This memo covers 16 crystals that contain tin. Their bulk modulus, Young's modulus and band gap were calculated with the unnamed plane-wave code using PBE+D3(BJ), and the results are tabulated below.

| crystal | structure | bulk modulus (GPa) | Young's modulus (GPa) | band gap (eV) |
|---|---|---|---|---|
| WSnS4 | P2/m | 41 | 72 | 0.000 |
| HfSnTe4 | P-3m1 | 31 | 37 | 0.000 |
| Hf3SnSe2S6 | C2/m | 37 | 56 | 0.000 |
| NbSnS4 | P2/m | 39 | 64 | 0.000 |
| ZrSnSe4 | P2/m | 35 | 44 | 0.000 |
| VSnS4 | P-3m1 | 41 | 63 | 0.000 |
| Sn3PbO4 | I4mm | 40 | 54 | 0.261 |
| TiSnS4 | P-3m1 | 40 | 64 | 0.281 |
| GeSnSe2S2 | P2_1/m | 37 | 55 | 0.369 |
| ZnSn3O4 | Pmm2 | 32 | 48 | 0.602 |
| SnPbO2 | P4mm | 38 | 52 | 0.618 |
| PtSnS4 | P2/m | 45 | 74 | 0.696 |
| SnPb3O4 | I4mm | 33 | 39 | 0.852 |
| Ge3SnS8 | I-42m | 31 | 42 | 0.938 |
| GeSnS4 | I4_1/a | 29 | 39 | 0.959 |
| SnS2 | CdI2 type | 35 | 57 | 1.221 |

Crystals whose bulk modulus is higher mostly show a higher Young's modulus as well. Compare SnPbO2 with SnS2: bulk modulus 38 GPa against 35 GPa, Young's modulus 52 GPa against 57 GPa. Here the higher bulk modulus comes with a lower Young's modulus, contrary to the tendency.

Sn3PbO4 and Hf3SnSe2S6 are a further exception: Sn3PbO4 has the higher bulk modulus (40 GPa against 37 GPa), yet its Young's modulus, at 54 GPa, is lower than that of Hf3SnSe2S6 at 56 GPa. Averaged over the 3 crystals that contain germanium, the bulk modulus is 32 GPa. For the others the mean is 37 GPa.